Table of band gaps for crystals of space group Pm that contain selenium

This table reports the band gaps of 7 crystals of space group Pm that contain selenium, calculated with WC using GPAW. Structural relaxation had been carried out separately with PBEsol, prior to the calculations reported here. Unlike the other columns, the mean atomic mass comes from the formula alone, not from the calculations.

<table>
<tr><th>crystal</th><th>band gap (eV)</th><th>mean atomic mass (u)</th></tr>
<tr><td>Zn3CdSeS3</td><td>1.468</td><td>60.5</td></tr>
<tr><td>Pt2Te3Se</td><td>0.000</td><td>142.0</td></tr>
<tr><td>Cd2Hg2Te3Se</td><td>0.000</td><td>136.0</td></tr>
<tr><td>Pb2SeSO6</td><td>2.817</td><td>62.1</td></tr>
<tr><td>Zn6Te3Se2S</td><td>0.918</td><td>80.4</td></tr>
<tr><td>TaVSe5</td><td>0.000</td><td>89.5</td></tr>
<tr><td>Hg2Pb2Te3Se</td><td>0.167</td><td>159.7</td></tr>
</table>

On average, crystals that contain sulfur (3 of them) show a band gap of 1.734 eV, and the others one of 0.042 eV. There is a general tendency for the mean atomic mass to be lower where the band gap is larger. Compared with Cd2Hg2Te3Se, Hg2Pb2Te3Se has a larger band gap (0.167 eV vs. 0.000 eV) and still a higher mean atomic mass (159.7 u vs. 136.0 u), contrary to the trend.